This entry records density of states near the Fermi level and degree of spin polarisation near the Fermi level of 14 crystals with the Heusler structure. The values were calculated with PBEsol, using FLEUR. Relaxation of the structures had been done with r2SCAN, ahead of the calculations listed here.

| crystal | DOS within 0.2 eV of the Fermi level (states/eV per atom) | degree of spin polarisation (%) |
|---|---|---|
| MnPt2Sn | 0.5 | 20.9 |
| MnGaNi2 | 0.7 | 32.3 |
| MnGaPt2 | 0.5 | 17.2 |
| AlFeCo2 | 0.3 | 59.0 |
| CoAu2Sn | 1.3 | 71.1 |
| GaFeCo2 | 0.3 | 52.0 |
| MnAlFe2 | 0.6 | 90.8 |
| MnAlRu2 | 0.3 | 50.7 |
| Al2CoNi | 0.7 | 9.7 |
| MnAlNi2 | 0.7 | 33.0 |
| Co2ReGe | 1.7 | 48.7 |
| InFeCo2 | 0.4 | 8.7 |
| MnCo2Ge | 0.3 | 96.8 |
| MnAg2Sn | 0.3 | 34.9 |

The degree of spin polarisation near the Fermi level ranged from 8.7 % for InFeCo2 to 96.8 % for MnCo2Ge. Sorting by degree of spin polarisation near the Fermi level gave no clear order in density of states near the Fermi level. Averaged over the 3 crystals that contain nickel, the degree of spin polarisation near the Fermi level was 25.0 %. For the rest it was 50.1 %.